For 15 crystals that contain ruthenium, the density of states near the Fermi level, degree of spin polarisation near the Fermi level and maximum atomic spin moment were calculated at the r2SCAN level using VASP 6.6.1. The results are collected in the following table. The crystal structures were relaxed beforehand with PBEsol.

| crystal | structure | DOS within 0.2 eV of the Fermi level (states/eV per atom) | degree of spin polarisation (%) | max. spin moment of an atom (μB) |
|---|---|---|---|---|
| Co3Ru4 | R-3m | 1.189 | 13 | 1.88 |
| CoRu7 | Cmmm | 0.981 | 12 | 2.07 |
| CoIr2Ru2 | R3m | 0.968 | 14 | 1.91 |
| CoRu2 | P6_3/mmc | 0.883 | 9 | 1.63 |
| Al2Ru5 | R-3m | 0.712 | 5 | 1.51 |
| NaRu3Si2 | P6/mmm | 0.697 | 32 | 0.81 |
| Al5CoNi2Ru | Pmm2 | 0.447 | 15 | 1.63 |
| Sr2RuSnO6 | C2/m | 0.430 | 100 | 1.48 |
| TiCoNiRu | F-43m | 0.405 | 53 | 2.04 |
| Co3RuSi4 | R3 | 0.379 | 64 | 0.41 |
| SrCaRu2O6 | Imm2 | 0.276 | 100 | 1.46 |
| BaRu2PbO6 | I-42m | 0.261 | 79 | 1.38 |
| Sr2ZrRuO6 | C2/m | 0.254 | 100 | 1.46 |
| KLaHfRuO6 | F-43m | 0.237 | 100 | 1.44 |
| HfRuSn2O6 | P4/mmm | 0.225 | 85 | 1.43 |

As a rule, though not without exception, a crystal with a higher density of states near the Fermi level also has a larger maximum atomic spin moment. Compare NaRu3Si2 and SrCaRu2O6: the density of states near the Fermi level is 0.697 states/eV per atom for NaRu3Si2 and 0.276 states/eV per atom for SrCaRu2O6, so NaRu3Si2 has the higher density of states near the Fermi level. Its maximum atomic spin moment, however, is smaller: 0.81 μB against 1.46 μB. The tendency fails for Al2Ru5 and TiCoNiRu too. Although the density of states near the Fermi level of Al2Ru5, 0.712 states/eV per atom, is higher than that of TiCoNiRu, 0.405 states/eV per atom, the maximum atomic spin moment of Al2Ru5, 1.51 μB, is smaller than that of TiCoNiRu, 2.04 μB. The maximum atomic spin moment ranges from 0.41 μB for Co3RuSi4 to 2.07 μB for CoRu7.